# Films with (010) faces that contain oxygen: ionisation energy, minimum direct gap and electron affinity

VASP was used to calculate the ionisation energy, minimum direct gap and electron affinity of 10 films with (010) faces that contain oxygen with LAK, and the results were entered in the table. Before these calculations, all structures had been relaxed using PBE.

<table>
<tr><th>crystal</th><th>crystal structure</th><th>film</th><th>ionisation energy (eV)</th><th>minimum direct gap (eV)</th><th>electron affinity (eV)</th></tr>
<tr><td>MgSn2O3(010)</td><td>P2_1/m</td><td>4.0 Å</td><td>5.08</td><td>2.83</td><td>2.26</td></tr>
<tr><td>Ta2O5(010)</td><td>Pmmn</td><td>19.7 Å</td><td>5.92</td><td>2.38</td><td>4.33</td></tr>
<tr><td>Sn2SO3(010)</td><td>–</td><td>12 Å, S at the surface</td><td>6.04</td><td>1.01</td><td>5.64</td></tr>
<tr><td>ZrHfO4(010)</td><td>P2_1/m</td><td>3.6 Å</td><td>6.59</td><td>4.31</td><td>2.34</td></tr>
<tr><td>MgHf2O5(010)</td><td>Cmcm</td><td>10.3 Å</td><td>7.55</td><td>3.86</td><td>3.69</td></tr>
<tr><td>SnO2(010)</td><td>–</td><td>12 Å, O at the surface</td><td>7.67</td><td>1.59</td><td>6.20</td></tr>
<tr><td>TiO2(010)</td><td>Pnma</td><td>9.4 Å</td><td>7.73</td><td>3.58</td><td>4.26</td></tr>
<tr><td>MgV2O6(010)</td><td>C2/m</td><td>3.5 Å</td><td>7.77</td><td>2.83</td><td>4.96</td></tr>
<tr><td>HfTiO4(010)</td><td>P2_1/m</td><td>7.3 Å</td><td>7.79</td><td>4.06</td><td>3.78</td></tr>
<tr><td>SiGeO4(010)</td><td>Cmmm</td><td>9.3 Å</td><td>7.92</td><td>2.55</td><td>5.41</td></tr>
</table>

Of the crystals listed, ZrHfO4(010) had the largest minimum direct gap, 4.31 eV, and Sn2SO3(010) had the smallest minimum direct gap, 1.01 eV. The crystals with the larger electron affinity generally had the smaller minimum direct gap. Not every crystal followed this tendency. HfTiO4(010), with an electron affinity of 3.78 eV, had a larger electron affinity than MgSn2O3(010) (2.26 eV), yet its minimum direct gap of 4.06 eV was larger than the 2.83 eV of MgSn2O3(010). For the 3 crystals that contain hafnium, the mean minimum direct gap came to 4.08 eV. The remaining crystals averaged 2.40 eV.